Band gaps across crystals that contain zinc

Table of band gaps for 7 crystals that contain zinc. The calculations were done in the unnamed code with DD-r2SCANH. The crystal structures were relaxed beforehand with r2SCAN. The column for mean atomic mass is just taken from the formula, no calculation involved.

```
crystal,band gap (eV),mean atomic mass (u)
ZnO2 (Pa-3),5.78,32.46
TiZnN2 (P3m1),1.96,35.32
InGaZnO4 (R3m),4.02,44.85
ZnSnO3 (R3c),4.13,46.42
ZnSiAsP (I2_12_12_1),1.87,49.84
TiZnCu2Se2S2 (Fmm2),1.17,57.80
TiZnCu2Se2S2 (C2),1.28,57.80
```

There is a general tendency for a larger band gap to come with a lower mean atomic mass. Compare ZnSnO3 with TiZnN2: band gap is 4.13 eV and 1.96 eV, mean atomic mass is 46.42 u and 35.32 u. So ZnSnO3 has the larger band gap but the higher mean atomic mass. Splitting the table: the 3 crystals that contain oxygen average 4.64 eV in band gap, the rest 1.57 eV.